Computed minimum direct gap and ionisation energy for films that contain arsenic

Listed below are the minimum direct gap and ionisation energy of 6 films that contain arsenic, as calculated in VASP 6.6.1 with optB88-vdW. The crystal structures used in these calculations had previously been relaxed with PBEsol.

\begin{tabular}{lrrrr}
\hline
crystal & crystal structure & film & minimum direct gap (eV) & ionisation energy (eV) \\
\hline
GaInSbAs(11-20) & P3m1 & 10.7 Å & 0.694 & 4.991 \\
Al2In3SbAs4(010) & Cm & 8.5 Å & 1.127 & 5.220 \\
GaAlAs2(11-20) & R3m & 16.0 Å & 1.081 & 5.320 \\
In3As2P(11-20) & P3m1 & 8.5 Å & 0.905 & 5.189 \\
Al3B5As2N10(11-20) & – & 7 Å, As at the surface & 2.161 & 5.820 \\
AlGa2As3(010) & Imm2 & 18.1 Å & 1.094 & 5.275 \\
\hline
\end{tabular}

Among these crystals, the minimum direct gap is largest for Al3B5As2N10(11-20) (2.161 eV) and smallest for GaInSbAs(11-20) (0.694 eV). The ionisation energy and the minimum direct gap tend to increase together: crystals with a higher ionisation energy mostly show a larger minimum direct gap. GaAlAs2(11-20) departs from this tendency: its ionisation energy is higher than that of Al2In3SbAs4(010) (5.320 eV against 5.220 eV), yet its minimum direct gap is smaller (1.081 eV against 1.127 eV). The 3 crystals that contain indium have a mean minimum direct gap of 0.909 eV, against 1.445 eV for the remaining crystals.